The table below lists the densities of states near the Fermi level of 14 crystals that contain germanium, as calculated with r2SCAN in VASP 6.6.1. All structures had first been relaxed with PBE, and the calculations were then done on them. The mean atomic mass needs no calculation of this kind, since it follows from the formula alone.

```
crystal      structure  mean atomic mass (u)  DOS within 0.2 eV of the Fermi level (states/eV per atom)
Si3GeSnC3         P3m1                  39.0                                                      0.125
TiSiGe            F222                  49.5                                                      0.346
Ti3Co3Si2Ge        P-6                  49.9                                                      0.616
CoNiSiGe        P2_1/m                  54.6                                                      0.348
SnGeSiC          P-4m2                  57.9                                                      0.207
NbNi2Ge           Pmmn                  70.7                                                      0.879
TiNbGe4           F222                  71.9                                                      0.335
Mo2SiGe3          Amm2                  73.0                                                      0.134
NiPdGe2         Pmn2_1                  77.6                                                      0.276
LaCo2Ge2        I4/mmm                  80.4                                                      0.730
Hf3Co3Si2Ge      P-62m                  93.5                                                      0.487
HfNiGe2         Pmc2_1                  95.6                                                      0.517
NiPtGe2         Pmc2_1                  99.8                                                      0.262
TaGe2Pb2C         P3m1                 125.4                                                      0.423
```

In this table, mean atomic mass and density of states near the Fermi level show no clear relation to each other. The 3 crystals that contain carbon have a mean density of states near the Fermi level of 0.252 states/eV per atom, the others one of 0.448 states/eV per atom.